The mean nearest-neighbour distance and density of states near the Fermi level given here for 12 films that contain platinum are results of PBE calculations carried out with GPAW.

```
crystal	crystal structure	film	mean nearest-neighbour distance (Å)	DOS within 0.2 eV of the Fermi level (states/eV per atom)
PtTe2(10-10)	CdI2 type	7.0 Å	2.665	0.232
Pt2Ge(10-10)	P-62m	17.8 Å	2.508	0.277
Ni2PtGe3(010)	–	10 Å, Pt at the surface	2.405	0.346
ZnAl4Ga4Pt(010)	–	12 Å, Al at the surface	2.536	0.389
ZnGa8Pt(010)	C222	11.5 Å	2.570	0.389
Pt2SiGe(010)	P2_1/m	7.3 Å	2.421	0.408
LiPt(11-20)	–	8 Å, Li at the surface	2.609	0.533
NiPtSiGe(010)	P2_1/m	5.4 Å	2.327	0.570
TiPtSi2(100)	Pmn2_1	4.0 Å	2.469	0.574
Ti2AlPt2Si3(010)	–	9 Å, Al at the surface	2.453	0.605
BaPtSb(11-20)	P-6m2	6.9 Å	2.905	1.020
Ti2PdPt(100)	–	9 Å, Pd at the surface	2.696	1.270
```

A density of states near the Fermi level of 1.270 states/eV per atom is calculated for Ti2PdPt(100), the highest value in the table. The lowest, 0.232 states/eV per atom, belongs to PtTe2(10-10). The density of states near the Fermi level and the mean nearest-neighbour distance do not appear to be related in any clear way here.